# Crystals that contain aluminium: elastic constant C12 and elastic constant C13

The elastic constant C12 and elastic constant C13 of 13 crystals that contain aluminium were calculated with MACE-MPA-0 in MACE 0.3.16 and are gathered in the table that follows. No calculation lies behind the mean atomic mass, which is determined by the composition given in the formula.

```
crystal,structure,C12 (GPa),C13 (GPa),mean atomic mass (u)
Al3Ga4InSb8,P3m1,37,26.68,90.5
AlInBiP,R3m,43,36.98,95.4
TiAl,P4/mmm,46,101.68,37.4
Al2AsP,R-3m,64,68.01,40.0
Al3InAs2N2,P3m1,74,65.66,46.7
Al5Ni2,R-3m,76,70.42,36.0
TiTaAl3Co3,R-3m,92,77.00,60.8
Al5Ga5P2C6,P3m1,96,86.86,34.3
Al4Sb2AsN,R3m,97,52.57,55.0
Al7Ni3WMo,P312,107,92.80,53.7
TiAlRu,I4mm,112,112.36,58.6
YScAl2O6,P-3m1,121,138.39,28.4
Al3Ga3In2N8,P-4,135,135.64,39.5
```

As a rule, though with exceptions, a crystal whose elastic constant C12 is higher also has a higher elastic constant C13. Compare Al4Sb2AsN with TiAl. The former has the higher elastic constant C12, 97 GPa against 46 GPa, but its elastic constant C13 is lower, 52.57 GPa against 101.68 GPa. The highest elastic constant C12 in the set belongs to Al3Ga3In2N8 (135 GPa), and the lowest belongs to Al3Ga4InSb8 (37 GPa).